Below are maximum zone-centre phonon frequency without LO shift and transverse speed of sound of 7 crystals of two elements. All values were calculated with Stillinger-Weber in LAMMPS.

```
crystal    structure  max. phonon at Γ, no LO shift (cm⁻¹)  transverse speed of sound (km/s)
CdTe          P3_121                                172.55                               1.0
CdTe          P6_422                                172.57                               1.2
HgTe     zinc blende                                170.78                               1.3
HgS      zinc blende                                349.07                               1.8
ZnS           P6_3mc                                474.01                               2.3
GaN      zinc blende                                866.56                               4.2
GaN         wurtzite                                866.55                               4.2
```

The maximum zone-centre phonon frequency without LO shift and the transverse speed of sound tend to rise together: a higher maximum zone-centre phonon frequency without LO shift mostly comes with a higher transverse speed of sound. Compare CdTe (P3_121) and HgTe: the maximum zone-centre phonon frequency without LO shift is higher for CdTe (P3_121) (172.55 cm⁻¹, against 170.78 cm⁻¹), but the transverse speed of sound is lower (1.0 km/s, against 1.3 km/s).